**Table: work function and density of states near the Fermi level of films with (010) faces**

We ran r2SCAN calculations in VASP 6.6.1 for 20 films with (010) faces. The table gives the resulting work function and density of states near the Fermi level for each of them. The atomic positions and cell shapes were relaxed with PBEsol first.

```
crystal            crystal structure                   film  work function (eV)  DOS within 0.2 eV of the Fermi level (states/eV per atom)
PtIr(010)                       Pmmn                 11.6 Å                 5.7                                                       1.34
ZrTiN2(010)                     Pmmn                  6.6 Å                 2.4                                                       0.36
Ag3NO3(010)                        –  9 Å, N at the surface                 5.6                                                       0.36
Ta3CN2(010)                     Imm2                 13.5 Å                 4.7                                                       0.33
TiSi(010)                       Cmmm                  6.2 Å                 3.6                                                       0.65
NiIrGe2(010)                  P2_1/m                  5.4 Å                 4.8                                                       0.44
Nb2Te3(010)                     C2/m                  7.3 Å                 4.6                                                       0.41
Si4GeC(010)                     Imm2                  7.3 Å                 4.8                                                       0.18
Ni2SiGe(010)                  Pmc2_1                 11.2 Å                 4.4                                                       0.47
Zr3Hf3SiC2N3(010)                 Cm                 10.0 Å                 2.9                                                       0.34
PtGe2(010)                      Pnnm                 12.4 Å                 4.7                                                       0.41
Ti5VC6(010)                     C2/m                  4.5 Å                 3.8                                                       0.48
Pt2Te3Se(010)                     Cm                  8.0 Å                 5.0                                                       0.57
VW2Si6(010)                     Immm                  7.8 Å                 4.5                                                       0.70
SiC(010)                          Cm                  7.4 Å                 5.1                                                       0.35
Mo2Si3Ge(010)                   Amm2                  6.8 Å                 4.2                                                       0.57
TiTaSi2(010)                   P-6m2                  5.8 Å                 3.4                                                       0.70
TaNb2N3(010)                      Cm                  7.3 Å                 4.3                                                       0.50
Fe3Co2(010)                     Fmmm                  5.9 Å                 4.9                                                       0.73
TiPtSi2(010)                  Pmn2_1                 16.4 Å                 4.1                                                       0.42
```

The highest density of states near the Fermi level in the table belongs to PtIr(010), with 1.34 states/eV per atom, and the lowest to Si4GeC(010), with 0.18 states/eV per atom. Knowing the density of states near the Fermi level of a crystal here does not tell you much about its work function. The mean density of states near the Fermi level is 0.34 states/eV per atom for the 5 crystals that contain carbon and 0.58 states/eV per atom for all others.